The table below lists the static permittivity and elastic constant C11 of 12 crystals of space group P-4m2, calculated with PBE in VASP.

| crystal | static relative permittivity | C11 (GPa) |
|---|---|---|
| RbScCdN2 | 15.6 | 102.3 |
| YGaN2 | 14.0 | 208.8 |
| RbMgScN2 | 12.5 | 119.3 |
| AlInP2 | 12.2 | 130.2 |
| GaAlP2 | 11.7 | 153.9 |
| Al2AsP | 11.0 | 141.1 |
| Al4AsP3 | 10.7 | 148.2 |
| AlBN2 | 10.6 | 545.0 |
| ZnBeS2 | 8.5 | 148.4 |
| Mg4Te3S | 8.0 | 61.8 |
| MgZnO2 | 7.7 | 204.1 |
| Mg2SeS | 7.0 | 80.5 |

The highest static permittivity belongs to RbScCdN2, and the lowest to Mg2SeS. Knowing the static permittivity of a crystal in this table tells you little about its elastic constant C11. Al4AsP3 and AlBN2 have nearly the same static permittivity (10.7 and 10.6) but clearly different elastic constants C11 (148.2 GPa and 545.0 GPa).